Calculated maximum atomic spin moments for crystals that contain oxygen

For 17 crystals that contain oxygen, the maximum atomic spin moments were calculated with PBEsol in FLEUR, and the results are collected below. Unlike the other columns, the mean atomic mass is not calculated but taken from the chemical formula.

| crystal | structure | max. spin moment of an atom (μB) | mean atomic mass (u) |
|---|---|---|---|
| NiO | zinc blende | 1.38 | 37.35 |
| VFeO4 | Cmmm | 1.40 | 28.46 |
| InNi2SbO6 | R3 | 1.41 | 45.00 |
| MgNiO2 | R-3m | 1.56 | 28.75 |
| TaVO4 | P-4m2 | 1.71 | 49.31 |
| PrVO3 | cubic perovskite | 2.16 | 47.97 |
| Co3O4 | Fd-3m | 2.20 | 34.40 |
| LaCrO3 | R-3c | 2.33 | 47.78 |
| Ga2CoO4 | spinel | 2.44 | 37.48 |
| Nd2SeO2 | P-3m1 | 3.01 | 79.89 |
| LaGa2FeO6 | I-42m | 3.92 | 43.02 |
| MnCr2O4 | spinel | 4.16 | 31.85 |
| Gd4BiSbO4 | P4/mmm | 6.87 | 102.37 |
| GdLuO3 | P3m1 | 6.88 | 76.04 |
| Gd2O3 | C2/m | 6.89 | 72.50 |
| Gd2SeO2 | P-3m1 | 6.90 | 85.09 |
| GdGaO3 | R3c | 6.90 | 54.99 |

Crystals with a larger maximum atomic spin moment tend to have a higher mean atomic mass as well. MnCr2O4 and TaVO4 provide a counterexample. The maximum atomic spin moment of MnCr2O4 is larger (4.16 μB against 1.71 μB), but the mean atomic mass of MnCr2O4 is lower (31.85 u against 49.31 u). Gd4BiSbO4 and GdGaO3 have nearly the same maximum atomic spin moment, 6.87 μB and 6.90 μB, but clearly different mean atomic masses, 102.37 u and 54.99 u.